**Crystals of three elements: band gap and density**

With SCAN+rVV10 in VASP, we calculate the band gap and density of 15 crystals of three elements and list them below.

| crystal | structure | band gap (eV) | density (g/cm³) |
|---|---|---|---|
| TiTaSi4 | F222 | 0.00 | 6.704 |
| HfTiN2 | R-3m | 0.00 | 10.083 |
| HfIn3N4 | Pm-3m | 0.00 | 9.549 |
| AgPd2Sn | P4/mmm | 0.00 | 11.018 |
| GaAu5P | P4/mmm | 0.00 | 15.013 |
| SiPbP2 | I-42d | 0.00 | 5.533 |
| ZrSn3Se8 | P-3m1 | 0.36 | 5.651 |
| ZrHf3S8 | P-3m1 | 1.23 | 5.490 |
| AgGaS2 | I-42d | 1.45 | 4.742 |
| GaInS3 | Cmc2_1 | 2.17 | 4.197 |
| HfVF6 | Fm-3m | 2.21 | 4.357 |
| Ba4MgO5 | I4/m | 2.58 | 5.885 |
| ZrTiO4 | I-4m2 | 2.64 | 4.390 |
| Sc3InN4 | P-43m | 2.64 | 4.331 |
| CaHF | half-Heusler | 5.09 | 2.511 |

Of all entries, GaAu5P shows the highest density (15.013 g/cm³), while CaHF shows the lowest density (2.511 g/cm³). Crystals with a higher density mostly have a smaller band gap. Compare Ba4MgO5 and ZrHf3S8. The density of Ba4MgO5 is higher, 5.885 g/cm³ against 5.490 g/cm³, but its band gap is larger: 2.58 eV against 1.23 eV.